Crystals that contain aluminium, computed band gap and effective electron mass

Calculations with PBE in VASP 6.6.1 were carried out for 14 crystals that contain aluminium. The table gives the resulting band gap and effective electron mass.

| crystal | structure | band gap (eV) | electron mass (mₑ) |
|---|---|---|---|
| Zn3AlGaO6 | R3m | 1.198 | 0.240 |
| La2YAlO6 | P4/mmm | 1.881 | 0.773 |
| La2ScAlO6 | P-6m2 | 3.215 | 1.035 |
| AlGa4Sb2AsP2 | Cm | 0.323 | 0.043 |
| Al5BP6 | Cm | 1.080 | 0.401 |
| La2Al3BiO9 | Cmmm | 3.030 | 0.687 |
| Y2AlGa3In2N8 | Pm | 0.920 | 0.150 |
| Al3Ga2As3P2 | R3m | 1.024 | 0.108 |
| Y2Sc3AlIn2N8 | Pmm2 | 0.917 | 0.344 |
| LuAlSe3 | C2/m | 1.246 | 0.528 |
| AlGaIn2N4 | I-42m | 0.654 | 0.098 |
| ZnAl6SiN8 | Pm | 3.386 | 0.299 |
| Al2Ga6P7N | Pm | 0.749 | 0.151 |
| Ga3AlN4 | Cmmm | 0.727 | 0.233 |

The largest effective electron mass in the table belongs to La2ScAlO6, at 1.035 mₑ. The smallest belongs to AlGa4Sb2AsP2, at 0.043 mₑ. On the whole, the effective electron mass is larger where the band gap is larger, though the tendency is not strict. The tendency does not hold for Al3Ga2As3P2 and Ga3AlN4. Although the band gap of Al3Ga2As3P2 is larger (1.024 eV, compared with 0.727 eV), its effective electron mass of 0.108 mₑ is smaller than the 0.233 mₑ of Ga3AlN4. Averaged over the 3 crystals that contain lanthanum, the effective electron mass is 0.832 mₑ. For the others the average is 0.236 mₑ.

It is known that PBE tends to give band gaps below the measured values.